Heat capacity at 300 K, lattice parameter a, elastic constant C11 and bulk modulus across crystals of the CsCl type

The table below covers 8 crystals of the CsCl type. The heat capacity at 300 K, lattice parameter a, elastic constant C11 and bulk modulus in it were calculated with PET-OMAD-S, using UPET.

\begin{tabular}{lrrrr}
\hline
crystal & isobaric heat capacity at 300 K (J/(K·mol of atoms)) & a (Å) & C11 (GPa) & bulk modulus (GPa) \\
\hline
RbI & 26.4 & 4.35 & 27.74 & 13 \\
YHg & 25.2 & 3.66 & 90.44 & 67 \\
YCd & 24.9 & 3.69 & 72.75 & 58 \\
YZn & 24.7 & 3.52 & 83.12 & 59 \\
GaIr & 24.4 & 3.02 & 290.36 & 220 \\
LiAg & 23.6 & 3.11 & 51.88 & 48 \\
RuSi & 22.7 & 2.91 & 455.25 & 250 \\
BePd & 21.7 & 2.80 & 238.97 & 174 \\
\hline
\end{tabular}

Sorting by elastic constant C11 gives the same sequence of crystals as sorting by bulk modulus, all the way through. The elastic constant C11 spans from 27.74 GPa for RbI up to 455.25 GPa for RuSi.